Here are the density and volume per atom of 14 crystals of space group P-6m2 that contain hydrogen. None of these values is taken from experiment: each comes from my own PBE calculation in VASP.

```
crystal  density (g/cm³)  volume per atom (Å³)
Sn5H                 6.6                 24.82
Mg8H                 1.7                 20.72
InFe2H3              3.2                 19.89
In2SiH2              4.4                 19.62
CsH5                 2.5                 15.54
HfBiH2              11.2                 14.41
Al3H                 2.5                 13.39
Zr2H3                5.4                 11.43
Zn3BH3               4.5                 10.99
Os3H2               19.2                  9.93
AlH4                 1.1                  9.08
MgH6                 0.9                  8.17
ZrH4                 3.9                  8.02
Be8H                 1.8                  7.56
```

Among these crystals, the volume per atom of Sn5H is largest, at 24.82 Å³, while that of Be8H is smallest, at 7.56 Å³. Knowing the volume per atom of a crystal in this table tells me little about its density. The density is the mean atomic mass divided by the volume per atom. With the mass in u and the volume in Å³, I multiply by 1.6605 to get g/cm³.